All the values in the table below come from calculations, not measurements: PBE in VASP was used to work out the bulk modulus, volume per atom, shear modulus and density of 7 crystals of three elements.

```
crystal                    bulk modulus (GPa)  volume per atom (Å³)  shear modulus (GPa)  density (g/cm³)
K2LiAs (Cmcm)                           16.35                  31.2                    9            2.131
ScH2Cl (P6/mmm)                         65.97                  13.6                   34            2.508
SiSb2O7 (P6_3/m)                        49.28                  15.2                   18            4.200
MgGeN2 (R3m)                           128.88                  12.3                   69            4.215
LaAlO3 (cubic perovskite)              192.83                  11.1                  129            6.418
BaAg2Se2 (I4/mmm)                       47.70                  25.4                   18            6.684
Ti2TaB6 (R-3m)                         273.00                   8.8                  247            7.166
```

There is a tendency here: the higher the shear modulus, the higher the density. It does not hold for every pair. Compared with BaAg2Se2, MgGeN2 has the higher shear modulus (69 GPa against 18 GPa), yet its density of 4.215 g/cm³ is lower than the 6.684 g/cm³ of BaAg2Se2. The highest density in this table is that of Ti2TaB6, 7.166 g/cm³, while the lowest is that of K2LiAs, 2.131 g/cm³.